**Point defects in crystals that contain aluminium, calculated change in volume per atom, distance to the site's neighbours and maximum gap near the Fermi level**

Change in volume per atom, distance to the site's neighbours and maximum gap near the Fermi level were calculated for 8 point defects in crystals that contain aluminium with r2SCAN in VASP 6.6.1 and are collected below.

```
crystal      crystal structure                      defect  change in volume (%)  mean distance to neighbours (Å)  max. gap near the Fermi level (eV)
Al4As3P                   Pmm2                    12.5% Pb                  4.89                            2.758                                0.40
AlAgTe2                  I-42d                      25% Hg                  3.09                            2.980                                0.86
Al2Ga3InN6                P3m1  Cd-doped, cell of 48 atoms                  1.31                            2.172                                1.51
Al2In3As2P3                 Cm                    16.7% Si                  0.71                            2.562                                1.24
AlGa2InSb3P                 Pm  Ge-doped, cell of 32 atoms                  0.60                            2.678                                0.34
GaAlN2                    P3m1                     4.17% C                  0.46                            1.949                                2.49
Al2CdSe4                   I-4  Mg-doped, cell of 35 atoms                  0.45                            2.553                                2.60
AlAs                  wurtzite  Zn-doped, cell of 36 atoms                 -0.09                            2.454                                2.07
```

Range of distance to the site's neighbours: from 1.949 Å for GaAlN2 with 4.17% C to 2.980 Å for AlAgTe2 with 25% Hg. Crystals with a larger distance to the site's neighbours mostly have a smaller maximum gap near the Fermi level. AlAgTe2 with 25% Hg vs Ge-doped AlGa2InSb3P: the distance to the site's neighbours of AlAgTe2 with 25% Hg is larger (2.980 Å vs 2.678 Å), its maximum gap near the Fermi level larger (0.86 eV vs 0.34 eV). Contrary to the trend. Al2In3As2P3 with 16.7% Si and Mg-doped Al2CdSe4 match closely in distance to the site's neighbours (2.562 Å vs 2.553 Å) while differing in maximum gap near the Fermi level (1.24 eV vs 2.60 eV). 3 crystals contain gallium. Their mean distance to the site's neighbours is 2.266 Å, against 2.661 Å for the rest.